Using GPAW 26.7.0 with HSE06@PBE, the minimum direct gaps were calculated for 19 crystals that contain gallium, and the results are gathered in the table. All calculations start from structures that had already been relaxed with r2SCAN. The mean atomic mass is not a calculated result but follows directly from the chemical formula.

```
crystal     structure  mean atomic mass (u)  minimum direct gap (eV)
AlGaB2N4           Cm                 21.79                    5.451
AlGaBN3          P3m1                 24.92                    4.796
MgGa2O4          Imma                 32.54                    4.460
AlGa2N3            Cm                 34.74                    3.877
Al2GaInN4       P-6m2                 36.82                    2.889
YGaN2            P3m1                 46.66                    2.495
AlGaIn2N4          Pm                 47.80                    1.727
Y2GaInN4           Pm                 52.30                    1.740
GaInN2           P3m1                 53.14                    1.232
Ga5InP6            Cm                 54.11                    2.148
Ga3InP4         I-42m                 55.99                    2.147
Ga2InP3        Cmc2_1                 57.86                    1.884
AlGa2In3P6         Pm                 58.06                    1.897
Ga2HgS4           I-4                 66.90                    2.625
GaIn3P4          P3m1                 67.26                    1.126
Ga6As5P            Cm                 68.66                    1.448
BaGaGeH          P3m1                 70.17                    0.699
Ga3Ru        P4_2/mnm                 77.56                    1.248
GaTlTe2        I4/mcm                132.33                    0.920
```

The minimum direct gap and the mean atomic mass tend to run counter to each other, with a larger minimum direct gap generally accompanied by a lower mean atomic mass. Ga2HgS4 does not fit this tendency: its minimum direct gap is larger than that of AlGaIn2N4 (2.625 eV against 1.727 eV), yet its mean atomic mass is higher (66.90 u against 47.80 u). The mean minimum direct gap is 3.439 eV among the 6 crystals that contain aluminium and 1.859 eV among the rest. At one end of the range sits AlGaB2N4, with a minimum direct gap of 5.451 eV. At the other end is BaGaGeH, with 0.699 eV.